Computed values of substitution energy, distance to the site's neighbours and density of states near the Fermi level across point defects in crystals that contain indium

The following table contains 6 point defects in crystals that contain indium. For each, the substitution energy, distance to the site's neighbours and density of states near the Fermi level were computed with r2SCAN+D3(BJ) in the unnamed code.

```
crystal  crystal structure                                                                defect  substitution energy (eV)  mean distance to neighbours (Å)  DOS within 0.4 eV of the Fermi level (states/eV per atom)
In3Se4                R-3m                                             P-doped, cell of 28 atoms                      1.36                             2.50                                                      0.130
InHg                  R-3m  Zn-doped, +2.4% biaxial strain in the (0001) plane, cell of 32 atoms                      0.45                             2.88                                                      0.405
In3Te4                R-3m                                            Pb-doped, cell of 28 atoms                      0.15                             3.13                                                      0.208
In2Ag               I4/mcm                                            Au-doped, cell of 24 atoms                     -0.50                             2.91                                                      0.356
Ti3In             P6_3/mmc                                            Ga-doped, cell of 24 atoms                     -0.57                             2.85                                                      1.072
Nb3In                Pm-3n                                            Ga-doped, cell of 32 atoms                     -0.74                             2.87                                                      1.208
```

As a rule, the crystals whose substitution energy is higher are those whose density of states near the Fermi level is lower. The tendency is not without exceptions. One departure from the trend concerns Zn-doped InHg and Pb-doped In3Te4. With a substitution energy of 0.45 eV, Zn-doped InHg lies above Pb-doped In3Te4 at 0.15 eV, but its density of states near the Fermi level, 0.405 states/eV per atom, is higher than that of Pb-doped In3Te4, 0.208 states/eV per atom. No crystal in the table exceeds the density of states near the Fermi level of Ga-doped Nb3In, which is 1.208 states/eV per atom, and none falls below that of P-doped In3Se4, which is 0.130 states/eV per atom. The defects are neutral, and each energy is referenced to the pure elements as the source or sink of the exchanged atoms.